Crystals that contain zirconium: calculated Poisson's ratio and Young's modulus

The table that follows reports the Poisson's ratio and Young's modulus of 10 crystals that contain zirconium, each calculated with PET-OMAD-S in UPET 0.3.1.

| crystal | structure | Poisson's ratio | Young's modulus (GPa) |
|---|---|---|---|
| Zr4C3N | Pm-3m | 0.22 | 374.4 |
| ZrHf2TiN4 | Cm | 0.25 | 358.3 |
| ZrTi6N7 | R-3m | 0.25 | 397.1 |
| Zr3Hf2NbN6 | P3m1 | 0.25 | 361.6 |
| Zr3WN4 | P-6m2 | 0.27 | 354.9 |
| Zr8TeSe3N8 | Imm2 | 0.29 | 192.2 |
| ZrS2 | Pca2_1 | 0.31 | 104.9 |
| ZrOs2 | P6_3/mmc | 0.37 | 207.6 |
| ZrZnAg2 | Heusler | 0.41 | 60.3 |
| ZrZnSb2 | R3m | 0.47 | 7.4 |

Among these crystals, ZrZnSb2 has the highest Poisson's ratio at 0.47, while Zr4C3N has the lowest at 0.22. In general, the Young's modulus is lower where the Poisson's ratio is higher, although the trend is not strict. The trend does not hold for ZrTi6N7 and Zr4C3N. Although the Poisson's ratio of ZrTi6N7, 0.25, is higher than that of Zr4C3N, 0.22, its Young's modulus is higher, at 397.1 GPa against 374.4 GPa.

Calculations of this kind do not show whether all of these crystals can be made, and some of them exist only on paper.